This table gives work function, surface energy and density of states near the Fermi level for 6 films that contain lanthanum. They were computed in Quantum ESPRESSO 7.5 at the LDA level.

```
crystal          crystal structure    film  work function (eV)  surface energy (J/m²)  DOS within 0.2 eV of the Fermi level (states/eV per atom)
LaNiBN(100)                 P4/nmm   3.7 Å               3.013                    1.8                                                        0.5
LaY(11-20)                 WC type  10.7 Å               3.063                    1.0                                                        1.6
LaSi(001)                     Pnma   5.9 Å               3.130                    1.2                                                        0.8
La3Sc(0001)               P6_3/mmc   8.5 Å               3.403                    1.0                                                        2.1
LaMgSi(110)                 I4_1md   7.7 Å               3.579                    1.1                                                        0.7
La2NiSi3(11-20)              P-6m2   4.0 Å               4.013                    1.4                                                        0.8
```

A higher surface energy is, as a rule, accompanied by a lower density of states near the Fermi level. La2NiSi3(11-20) and LaMgSi(110) go against this tendency. The surface energy of La2NiSi3(11-20) is higher (1.4 J/m² against 1.1 J/m²), yet its density of states near the Fermi level is higher: 0.8 states/eV per atom against 0.7 states/eV per atom.